Calculated values (PW91, FLEUR MaX-R8.1) of the density of states near the Fermi level and net spin moment per atom for 9 films that contain cobalt follow. All calculations use structures relaxed earlier with PBE.

| crystal | crystal structure | film | DOS within 0.2 eV of the Fermi level (states/eV per atom) | net moment per atom (μB) |
|---|---|---|---|---|
| Fe2Co(001) | – | 12 Å, Fe at the surface | 0.79 | 2.333 |
| Co2Ir4P3(111) | – | 10 Å, Co at the surface | 0.85 | 0.251 |
| Fe3Co2(0001) | – | 8 Å, Co at the surface | 0.88 | 2.304 |
| Co3Cu(111) | Cu3Au type | 4.1 Å | 0.89 | 1.342 |
| Co3W(0001) | P6_3/mmc | 8.2 Å | 0.94 | 0.339 |
| Fe3CoPd(0001) | – | 8 Å, Pd at the surface | 0.99 | 2.056 |
| FeCo2(0001) | CdI2 type | 18.5 Å | 1.19 | 1.953 |
| CoRu4(10-10) | – | 12 Å, Co at the surface | 1.22 | 0.305 |
| FeCoRu(001) | – | 12 Å, Ru at the surface | 1.43 | 1.511 |

Of all entries, FeCoRu(001) has the highest density of states near the Fermi level, at 1.43 states/eV per atom, and Fe2Co(001) the lowest, at 0.79 states/eV per atom. Net spin moment per atom does not follow density of states near the Fermi level in any clear way across these crystals.